## Calculated formation energy, maximum zone-centre phonon frequency without LO shift and density of states near the Fermi level of crystals that contain gold

Here you will find 6 crystals that contain gold with their formation energy, maximum zone-centre phonon frequency without LO shift and density of states near the Fermi level, each value calculated using vdW-DF-C09 as implemented in SIESTA 5.4.2.

```
crystal	structure	formation energy (eV/atom)	max. phonon at Γ, no LO shift (cm⁻¹)	DOS within 0.2 eV of the Fermi level (states/eV per atom)
InCuAu2	P4/mmm	-0.08	177.52	0.28
InAu2Pd	P4/mmm	-0.27	171.52	0.43
NiAuBi2	P-3m1	0.08	166.45	0.48
Au3AsSe4	I-42m	0.25	197.47	0.51
InNiAu2	P4/mmm	-0.05	187.04	0.55
LaGaAu	P6_3/mmc	-0.76	199.06	0.73
```

The maximum zone-centre phonon frequency without LO shift spans a range from 166.45 cm⁻¹ for NiAuBi2 up to 199.06 cm⁻¹ for LaGaAu, which mark the lowest and highest values in the set. By and large, the maximum zone-centre phonon frequency without LO shift and the density of states near the Fermi level rise together here: where the maximum zone-centre phonon frequency without LO shift is higher, the density of states near the Fermi level is usually higher too. The trend does not hold for InCuAu2 compared with NiAuBi2. Although InCuAu2 has the higher maximum zone-centre phonon frequency without LO shift, 177.52 cm⁻¹ against 166.45 cm⁻¹, its density of states near the Fermi level of 0.28 states/eV per atom is lower than the 0.48 states/eV per atom of NiAuBi2.